# Effective hole mass and maximum atomic spin moment of crystals of three elements: calculated values

In the table, calculated values of the effective hole mass and maximum atomic spin moment are given for 7 crystals of three elements. The calculations were performed with VASP at the r2SCAN level. Unlike the other quantities, the mean atomic mass follows from the composition alone and was not obtained from the calculations.

```json
[
  {"crystal": "CsMnI3", "structure": "P6_3/mmc", "hole mass (mₑ)": 1.687, "mean atomic mass (u)": 113.71, "max. spin moment of an atom (μB)": 4.46},
  {"crystal": "NaMnBi", "structure": "P4/nmm", "hole mass (mₑ)": 0.254, "mean atomic mass (u)": 95.64, "max. spin moment of an atom (μB)": 4.19},
  {"crystal": "In2NiF4", "structure": "I4/mmm", "hole mass (mₑ)": 1.239, "mean atomic mass (u)": 52.05, "max. spin moment of an atom (μB)": 1.77},
  {"crystal": "FeSbO3", "structure": "R3m", "hole mass (mₑ)": 1.415, "mean atomic mass (u)": 45.12, "max. spin moment of an atom (μB)": 3.97},
  {"crystal": "K3MoCl6", "structure": "Fm-3m", "hole mass (mₑ)": 2.819, "mean atomic mass (u)": 42.59, "max. spin moment of an atom (μB)": 2.49},
  {"crystal": "Sr2MnO4", "structure": "I4/mmm", "hole mass (mₑ)": 2.244, "mean atomic mass (u)": 42.02, "max. spin moment of an atom (μB)": 2.73},
  {"crystal": "TiNi2O4", "structure": "spinel", "hole mass (mₑ)": 1.606, "mean atomic mass (u)": 32.75, "max. spin moment of an atom (μB)": 1.64}
]
```

Where the mean atomic mass is higher, the maximum atomic spin moment is mostly larger too. Not every pair fits. For In2NiF4 the mean atomic mass is 52.05 u and the maximum atomic spin moment is 1.77 μB. For Sr2MnO4 they are 42.02 u and 2.73 μB. The maximum atomic spin moment of In2NiF4 is smaller, although its mean atomic mass is higher. Averaged over the 3 crystals that contain manganese, the maximum atomic spin moment is 3.79 μB. For the remaining crystals, the average is 2.47 μB.